Below are the shear modulus and volume per atom of 11 crystals that contain iodine. All values were calculated with PBE in the unnamed code.

| crystal | shear modulus (GPa) | volume per atom (Å³) |
|---|---|---|
| Cs2Pb2I5Br (I4/mmm) | 7 | 50.757 |
| Cs2RbGe3I9 (P-3m1) | 10 | 42.893 |
| Na2CuAgI4 (P-42m) | 4 | 38.159 |
| NaCuAg2I4 (P-42m) | 5 | 35.998 |
| K2CaIN (P4/mmm) | 14 | 31.480 |
| Na2HgSI (P4/mmm) | 8 | 31.359 |
| Ag3SI (R3) | 10 | 24.084 |
| Hf2Sn2PI (P4mm) | 31 | 22.823 |
| Li3SI (R3) | 16 | 21.249 |
| CaAg2IN (P4/mmm) | 22 | 20.780 |
| CaCdAg4I2N2 (I4/mmm) | 14 | 20.534 |

Where the volume per atom was larger, the shear modulus was usually lower. A counterexample was Hf2Sn2PI compared with CaCdAg4I2N2. Its volume per atom of 22.823 Å³ exceeded the 20.534 Å³ of CaCdAg4I2N2, but its shear modulus of 31 GPa was higher than the 14 GPa of CaCdAg4I2N2. For the crystals that contain calcium, 3 in all, the mean volume per atom came to 24.265 Å³. The others averaged 33.415 Å³. The smallest volume per atom in the table belonged to CaCdAg4I2N2 (20.534 Å³), the largest to Cs2Pb2I5Br (50.757 Å³).